Calculations with VASP 6.6.1 at the TPSS level have now been completed for 17 crystals that contain yttrium, and the table gives their mean nearest-neighbour distance, density and band gap. Only the mean atomic mass does not come from the calculations, since it follows directly from the formula.

| crystal | mean nearest-neighbour distance (Å) | density (g/cm³) | mean atomic mass (u) | band gap (eV) |
|---|---|---|---|---|
| LuYB4C4 (P4/m) | 1.74 | 6.072 | 35.52 | 0.0 |
| YB2C2 (P4/mbm) | 1.75 | 4.396 | 26.91 | 0.0 |
| KYO2 (R-3m) | 2.44 | 4.084 | 40.00 | 4.2 |
| LiYO2 (I4_1/amd) | 2.24 | 4.166 | 31.96 | 4.4 |
| YAs (rock salt) | 2.91 | 5.523 | 81.91 | 0.0 |
| YNbO4 (P2_1) | 2.05 | 5.568 | 40.97 | 2.5 |
| YCu (CsCl type) | 2.99 | 6.174 | 76.23 | 0.0 |
| YScTa2O8 (P2) | 1.98 | 6.978 | 51.98 | 4.2 |
| Y2GaN3 (Cm) | 2.11 | 5.205 | 48.26 | 1.2 |
| YGa6 (Pm-3m) | 2.57 | 4.165 | 72.46 | 0.0 |
| YMg (CsCl type) | 3.28 | 3.459 | 56.61 | 0.0 |
| YMn6Ge4Sn2 (P-6m2) | 2.63 | 7.981 | 72.81 | 0.0 |
| YMn6Ge6 (P6/mmm) | 2.52 | 7.833 | 65.72 | 0.0 |
| YSb (rock salt) | 3.10 | 5.892 | 105.33 | 0.0 |
| Y4Hf3SnO14 (R-3m) | 2.12 | 7.141 | 56.08 | 3.6 |
| YRh (CsCl type) | 2.95 | 8.030 | 95.91 | 0.0 |
| Y4HfTi2SnO14 (C2/m) | 2.06 | 5.904 | 44.21 | 3.1 |

The largest mean nearest-neighbour distance in the table belongs to YMg, at 3.28 Å, and the smallest to LuYB4C4, at 1.74 Å. Crystals with a larger mean nearest-neighbour distance mostly have a higher mean atomic mass as well, though not in every case. For LiYO2 and YScTa2O8, things go the other way: LiYO2 leads in mean nearest-neighbour distance with 2.24 Å against 1.98 Å, but its mean atomic mass is lower, at 31.96 u compared with 51.98 u. Another exception concerns YMg and YAs. With 3.28 Å against 2.91 Å, YMg has the larger mean nearest-neighbour distance of the two, but its mean atomic mass (56.61 u) is lower than that of YAs (81.91 u).